Point defects in crystals that contain tin: change in volume per atom, distance to the site's neighbours and density of states near the Fermi level

This table collects calculated change in volume per atom, distance to the site's neighbours and density of states near the Fermi level for 9 point defects in crystals that contain tin, obtained with r2SCAN+rVV10 in VASP 6.6.1.

```json
[
  {"crystal": "PtSnSe4", "crystal structure": "P-3m1", "defect": "Sb-doped, cell of 24 atoms", "change in volume (%)": 0.296, "mean distance to neighbours (Å)": 2.76, "DOS within 0.4 eV of the Fermi level (states/eV per atom)": 0.17},
  {"crystal": "GeSn", "crystal structure": "Pm", "defect": "25% P", "change in volume (%)": -1.844, "mean distance to neighbours (Å)": 2.52, "DOS within 0.4 eV of the Fermi level (states/eV per atom)": 0.17},
  {"crystal": "Si4SnC", "crystal structure": "P3m1", "defect": "O-doped, −1.6% biaxial strain in the (0001) plane, cell of 24 atoms", "change in volume (%)": -0.516, "mean distance to neighbours (Å)": 2.52, "DOS within 0.4 eV of the Fermi level (states/eV per atom)": 0.18},
  {"crystal": "SnO", "crystal structure": "P4/nmm", "defect": "25% Sb", "change in volume (%)": -5.522, "mean distance to neighbours (Å)": 2.17, "DOS within 0.4 eV of the Fermi level (states/eV per atom)": 0.19},
  {"crystal": "TaSnSe4", "crystal structure": "P-3m1", "defect": "Sb-doped, cell of 24 atoms", "change in volume (%)": 3.757, "mean distance to neighbours (Å)": 2.76, "DOS within 0.4 eV of the Fermi level (states/eV per atom)": 0.22},
  {"crystal": "WSnSe4", "crystal structure": "P-6m2", "defect": "Ta-doped, cell of 24 atoms", "change in volume (%)": 0.304, "mean distance to neighbours (Å)": 2.62, "DOS within 0.4 eV of the Fermi level (states/eV per atom)": 0.25},
  {"crystal": "AuSn4", "crystal structure": "Ccce", "defect": "16.7% Ag", "change in volume (%)": 0.369, "mean distance to neighbours (Å)": 2.89, "DOS within 0.4 eV of the Fermi level (states/eV per atom)": 0.37},
  {"crystal": "GdPt2Sn", "crystal structure": "P6_3/mmc", "defect": "12.5% Al", "change in volume (%)": -0.881, "mean distance to neighbours (Å)": 2.63, "DOS within 0.4 eV of the Fermi level (states/eV per atom)": 0.43},
  {"crystal": "Sn3Te4", "crystal structure": "R-3m", "defect": "Bi-doped, cell of 28 atoms", "change in volume (%)": 1.137, "mean distance to neighbours (Å)": 3.14, "DOS within 0.4 eV of the Fermi level (states/eV per atom)": 0.46}
]
```

The change in volume per atom of Sb-doped TaSnSe4, 3.757 %, is the largest value in the table, and that of SnO with 25% Sb, −5.522 %, is the smallest. Crystals with a larger distance to the site's neighbours mostly have a larger change in volume per atom as well. AuSn4 with 16.7% Ag and Sb-doped TaSnSe4 break the pattern. The distance to the site's neighbours is 2.89 Å for AuSn4 with 16.7% Ag and 2.76 Å for Sb-doped TaSnSe4, yet the change in volume per atom of AuSn4 with 16.7% Ag, 0.369 %, is smaller than the 3.757 % of Sb-doped TaSnSe4. Grouping the crystals shows that the 3 which contain selenium reach a mean change in volume per atom of 1.452 %, against −1.210 % for the others.